Calculated longitudinal speed of sound, transverse speed of sound, volume per atom and Young's modulus for a set of crystals that contain tin

The table below gives the longitudinal speed of sound, transverse speed of sound, volume per atom and Young's modulus of 6 crystals that contain tin, all calculated with PW91 in GPAW.

```
crystal                    longitudinal speed of sound (km/s)  transverse speed of sound (km/s)  volume per atom (Å³)  Young's modulus (GPa)
SnTe (rock salt)                                        3.537                               2.1                32.675                  67.87
SnSe (rock salt)                                        3.905                               2.3                27.664                  75.51
SnS (rock salt)                                         4.412                               2.5                24.792                  80.22
BaSnO3 (cubic perovskite)                               6.098                               3.6                14.488                 224.06
BaCaSn2O6 (Fm-3m)                                       6.575                               3.8                13.904                 222.17
CaSnO3 (cubic perovskite)                               7.155                               4.0                13.284                 214.27
```

The volume per atom ranges from 13.284 Å³ for CaSnO3 to 32.675 Å³ for SnTe. Sorted by transverse speed of sound, the crystals stand in exactly the reverse order of that by volume per atom. With one element replaced by the next down its group, the volume per atom rises throughout: SnS 24.792 Å³, SnSe 27.664 Å³, SnTe 32.675 Å³. Averaged over the 3 crystals that contain oxygen, the volume per atom is 13.892 Å³, against 28.377 Å³ for the rest.